Below are bulk modulus, longitudinal speed of sound and lattice parameter a for 9 crystals of space group P4/mmm that contain sulfur. All numbers come from our own SevenNet-l3i5 calculations in SevenNet.

```
crystal    bulk modulus (GPa)  longitudinal speed of sound (km/s)   a (Å)
Sn2TeS                   46.8                               3.608  4.3407
Cd4Te2SeS                58.1                               3.682  4.1786
Pb2TeS                   40.1                               2.966  4.4741
LaFeSO2                 105.5                               5.338  4.0583
Zn4Te2SeS                57.4                               3.850  3.9190
CaHfSO2                 113.2                               6.017  4.0800
GaInS2                   58.3                               4.209  3.8990
Hg4Te2SeS                49.6                               2.719  4.2271
SnPb3Te3S                38.9                               3.007  4.5340
```

The lattice parameter a is largest for SnPb3Te3S (4.5340 Å) and smallest for GaInS2 (3.8990 Å). The table shows the bulk modulus mostly running against the lattice parameter a: larger lattice parameter a, lower bulk modulus. Not every pair follows the pattern. For CaHfSO2 and Zn4Te2SeS, the lattice parameters a are 4.0800 Å and 3.9190 Å, so CaHfSO2 has the larger lattice parameter a, yet the bulk moduli are 113.2 GPa and 57.4 GPa, and the bulk modulus of CaHfSO2 is the higher one.